# Calculated formation energy, maximum atomic spin moment and volume per atom of crystals that contain fluorine

Calculations with PBE+U in VASP gave the formation energy, maximum atomic spin moment and volume per atom shown here for 7 crystals that contain fluorine. The mean atomic mass follows directly from the formula of each crystal and is not a result of the calculations.

| crystal | mean atomic mass (u) | formation energy (eV/atom) | max. spin moment of an atom (μB) | volume per atom (Å³) |
|---|---|---|---|---|
| Cs3NiF6 (P-1) | 57.14 | -2.63 | 2.3 | 21.47 |
| Mn3BiF12 (Im-3m) | 37.61 | -2.72 | 3.9 | 16.97 |
| KFe2F5 (C2/c) | 30.72 | -2.67 | 3.8 | 15.90 |
| Rb3MgMn2F9 (P6_3/mmc) | 37.44 | -3.19 | 4.7 | 15.84 |
| Sr3NiO4F (I4/mcm) | 44.95 | -2.69 | 2.0 | 14.81 |
| K4MgFe3F12 (Cmmm) | 28.81 | -3.00 | 3.8 | 14.37 |
| NaMn2SnF9 (C2/c) | 32.50 | -2.78 | 3.9 | 13.99 |

Rb3MgMn2F9 has the lowest formation energy in the table, at -3.19 eV/atom. The highest formation energy, -2.63 eV/atom, is found for Cs3NiF6. A higher formation energy mostly goes with a smaller maximum atomic spin moment in this set. The tendency does not hold in every case. Compare Mn3BiF12 and K4MgFe3F12: the former has the higher formation energy (-2.72 eV/atom against -3.00 eV/atom), but its maximum atomic spin moment is larger (3.9 μB against 3.8 μB). For KFe2F5 and Sr3NiO4F, the formation energy is -2.67 eV/atom and -2.69 eV/atom respectively, nearly the same, whereas the maximum atomic spin moment is 3.8 μB and 2.0 μB.